The following table contains the calculated gap between filled and empty levels, maximum shift of a host atom, defect formation energy and outward shift of the neighbours for 8 point defects in crystals that contain selenium. All values were obtained with rev-vdW-DF2 in VASP 6.6.1.

```
crystal     crystal structure                                                                         defect  gap between filled and empty levels (eV)  max. shift of a host atom (Å)  defect formation energy (eV)  mean outward shift of neighbours (Å)
HfSeS                    P3m1                                     Hf vacancy (site 5 of 5), cell of 44 atoms                                     0.194                           0.90                         7.263                                -0.229
PtSnSe2S2                  Pm                            S vacancy (next to 1 Pt and 2 Sn), cell of 23 atoms                                     0.499                           0.74                         1.895                                 0.078
Sn2SeS3                  P3m1                                                   Se vacancy, cell of 23 atoms                                     0.099                           0.61                         1.229                                 0.007
GeSb2Te3Se                R3m                                                   Ge vacancy, cell of 27 atoms                                     0.000                           0.21                         1.159                                -0.047
GeSb2Se4                  R3m                                                   Ge vacancy, cell of 27 atoms                                     0.000                           0.21                         1.437                                -0.004
W2Se3S                   P3m1                      Se-on-W antisite (next to 3 S and 3 Se), cell of 24 atoms                                     0.024                           0.17                         5.186                                 0.086
GeSe                      R3m                                                   Ge vacancy, cell of 31 atoms                                     0.000                           0.12                         0.995                                 0.035
MoSe2                P6_3/mmc  Mo-on-Se antisite, +3.6% biaxial strain in the (0001) plane, cell of 24 atoms                                     0.000                           0.08                         4.070                                -0.077
```

Crystals with a larger maximum shift of a host atom generally had a larger gap between filled and empty levels, although the trend was not strict. The trend was broken by the Ge vacancy in GeSb2Te3Se and the Se-on-W antisite in W2Se3S: although the maximum shift of a host atom was larger for the Ge vacancy in GeSb2Te3Se (0.21 Å) than for the Se-on-W antisite in W2Se3S (0.17 Å), the gap between filled and empty levels of the Ge vacancy in GeSb2Te3Se was smaller, at 0.000 eV against 0.024 eV. Grouping the crystals showed that the 4 that contain sulfur had an average gap between filled and empty levels of 0.204 eV, while the remaining ones had an average of 0.000 eV.

All defects were neutral, and their energies refer to atoms exchanged with the pure elements.